Below, the table shows the Fermi velocity and density of states near the Fermi level of 8 crystals of space group Pmm2, as we calculate them with PBE in CP2K 2026.2. The calculations use crystal structures that we relax beforehand with LDA. The column for mean atomic mass needs no calculation, since the formula alone determines it.

```
crystal   mean atomic mass (u)  mean Fermi velocity (×10⁵ m/s)  DOS within 0.2 eV of the Fermi level (states/eV per atom)
KTiSeS                   49.50                             1.2                                                      0.567
RbTiSeS                  61.09                             1.3                                                      0.574
VWN2                     65.70                             4.1                                                      0.448
LiInTeO                  66.34                             4.6                                                      0.226
CsTiSeO                  68.94                             2.2                                                      0.490
CsTiSeS                  72.95                             1.3                                                      0.607
WMoN2                    76.95                             5.5                                                      0.501
CsTiTeSe                 96.84                             1.2                                                      0.645
```

Crystals with a higher density of states near the Fermi level tend to have a lower Fermi velocity. Compared with KTiSeS, CsTiSeS goes against the trend. It has a higher density of states near the Fermi level, 0.607 states/eV per atom instead of 0.567 states/eV per atom, and still its Fermi velocity of 1.3 ×10⁵ m/s is higher than the 1.2 ×10⁵ m/s of KTiSeS. For the Fermi velocity, we find a mean of 1.4 ×10⁵ m/s among the 5 crystals that contain selenium and a mean of 4.7 ×10⁵ m/s among the others.